**Calculated values of net spin moment per atom and Fermi velocity for crystals that contain manganese**

The table below lists the net spin moment per atom and Fermi velocity of 14 crystals that contain manganese, as they were calculated with WC in GPAW.

| crystal | net moment per atom (μB) | mean Fermi velocity (×10⁵ m/s) |
|---|---|---|
| MnFe (CsCl type) | 1.510 | 3.17 |
| MgMn (CsCl type) | 1.481 | 2.73 |
| Mn3Ge (Cu3Au type) | 1.250 | 1.84 |
| MnPtSn (half-Heusler) | 1.181 | 5.13 |
| MnAg3 (Cu3Au type) | 1.062 | 5.20 |
| MnPt3 (Cu3Au type) | 1.039 | 3.83 |
| MnInNi2 (Heusler) | 1.035 | 4.68 |
| MnGaPd2 (Heusler) | 1.011 | 6.30 |
| MnGaPt2 (Heusler) | 1.007 | 6.10 |
| MnNi2Sn (Heusler) | 0.976 | 4.38 |
| MnCu3 (Cu3Au type) | 0.965 | 3.21 |
| MnNi2Sb (Heusler) | 0.960 | 4.61 |
| MnFe2Si (Heusler) | 0.750 | 1.28 |
| TaMnN2 (P-6m2) | 0.503 | 1.99 |

No clear relation between the net spin moment per atom and the Fermi velocity appeared in this table. The largest net spin moment per atom in the table was that of MnFe, 1.510 μB, and the smallest was that of TaMnN2, 0.503 μB.